The table below lists the work function and density of states near the Fermi level of 7 films with (001) faces, all calculated with optB88-vdW in CP2K. The atomic positions and cell shapes were taken from a relaxation with PBE.

<table>
<tr><th>crystal</th><th>crystal structure</th><th>film</th><th>work function (eV)</th><th>DOS within 0.2 eV of the Fermi level (states/eV per atom)</th></tr>
<tr><td>Ti5Te4(001)</td><td>I4/m</td><td>5.6 Å</td><td>4.07</td><td>1.00</td></tr>
<tr><td>Mo(001)</td><td>bcc</td><td>12.6 Å</td><td>4.07</td><td>0.80</td></tr>
<tr><td>PtBiTe(001)</td><td>P2_13</td><td>10.1 Å</td><td>4.32</td><td>0.42</td></tr>
<tr><td>ZrC(001)</td><td>rock salt</td><td>9.4 Å</td><td>4.37</td><td>0.18</td></tr>
<tr><td>Ta2C(001)</td><td>Fd-3m</td><td>6.6 Å</td><td>4.38</td><td>0.69</td></tr>
<tr><td>PdSi(001)</td><td>P2_13</td><td>9.8 Å</td><td>4.75</td><td>0.38</td></tr>
<tr><td>Ge3Se2O4(001)</td><td>–</td><td>9 Å, Se at the surface</td><td>5.13</td><td>0.36</td></tr>
</table>

In most rows, the density of states near the Fermi level is lower when the work function is larger. This is a tendency rather than a strict rule. An exception appears with PdSi(001) and ZrC(001). Although PdSi(001) has the larger work function (4.75 eV against 4.37 eV), its density of states near the Fermi level of 0.38 states/eV per atom is higher than the 0.18 states/eV per atom of ZrC(001).